The table lists the calculated density and lattice parameter b of 7 crystals of space group P2/m that contain nitrogen, obtained with PET-OMat-S in UPET.

| crystal | density (g/cm³) | b (Å) |
|---|---|---|
| WMoN | 13.39 | 2.913 |
| ZrNb2MoN4 | 7.96 | 2.969 |
| Hf2TiCrN4 | 10.13 | 3.139 |
| HfNb2WN4 | 11.38 | 3.153 |
| Sc7AlN8 | 4.21 | 3.160 |
| Zn2PbN2 | 7.86 | 3.363 |
| SrCaN | 2.90 | 3.729 |

In general, the lattice parameter b is smaller for crystals whose density is higher. One exception is HfNb2WN4, whose density (11.38 g/cm³) is higher than that of ZrNb2MoN4 (7.96 g/cm³) while its lattice parameter b (3.153 Å) is larger than that of ZrNb2MoN4 (2.969 Å).